**Calculated Fermi velocity and density of states near the Fermi level for crystals of space group C2/m**

The Fermi velocity and density of states near the Fermi level shown here were obtained from PBEsol calculations in GPAW for 7 crystals of space group C2/m. All crystals had first been relaxed with PBE, and these structures were then used for the calculations. The mean atomic mass in the table was not a result of the calculations but followed directly from the formula of each crystal.

| crystal | mean atomic mass (u) | mean Fermi velocity (×10⁵ m/s) | DOS within 0.2 eV of the Fermi level (states/eV per atom) |
|---|---|---|---|
| NiPd | 83 | 2.28 | 1.593 |
| FeNi | 57 | 3.02 | 0.875 |
| InCuTe2 | 108 | 5.86 | 0.659 |
| Ti2SiGe | 49 | 3.37 | 0.546 |
| InCuSe2 | 84 | 4.48 | 0.442 |
| InAg | 111 | 11.84 | 0.334 |
| CuInS2 | 61 | 4.01 | 0.302 |

The highest Fermi velocity in the table was found for InAg, at 11.84 ×10⁵ m/s, while the lowest Fermi velocity was that of NiPd, at 2.28 ×10⁵ m/s. When the crystals were compared, those with a higher mean atomic mass mostly also had a higher Fermi velocity.

An exception to this was NiPd: its mean atomic mass (83 u) was higher than that of Ti2SiGe (49 u), but its Fermi velocity (2.28 ×10⁵ m/s) was lower than that of Ti2SiGe (3.37 ×10⁵ m/s). Splitting the table into the 4 crystals that contain indium and the rest gave a mean Fermi velocity of 6.55 ×10⁵ m/s for the first group and 2.89 ×10⁵ m/s for the second.